Listed below are 10 crystals that contain fluorine with their band gap, density and mean nearest-neighbour distance, all calculated in GPAW with PBE.

\begin{tabular}{lrrrr}
\hline
crystal & structure & band gap (eV) & density (g/cm³) & mean nearest-neighbour distance (Å) \\
\hline
SrAgSeF & P4/nmm & 1.0 & 5.9 & 2.66 \\
Tl3BiF6 & Fm-3m & 1.8 & 6.6 & 2.55 \\
Cs2NaBiF6 & Fm-3m & 5.0 & 5.0 & 2.50 \\
CsTlF3 & Fm-3m & 2.2 & 5.7 & 2.50 \\
CaF2 & fluorite & 7.1 & 3.1 & 2.39 \\
Cs2CuF4 & I4/mmm & 0.0 & 4.8 & 2.33 \\
Na2WCl2F4 & P4/mmm & 0.0 & 3.1 & 2.29 \\
FeCoCl2F2 & Cmmm & 0.0 & 3.9 & 2.18 \\
CdCuF3 & P2/m & 0.8 & 4.5 & 1.98 \\
CoF3 & R-3c & 0.0 & 3.9 & 1.91 \\
\hline
\end{tabular}

The density and the mean nearest-neighbour distance mostly rise together across the table. CdCuF3 has a higher density than CaF2 (4.5 g/cm³ against 3.1 g/cm³). Its mean nearest-neighbour distance, at 1.98 Å, is nevertheless smaller than the 2.39 Å of CaF2.

The band gaps from PBE are usually smaller than those found by measurement.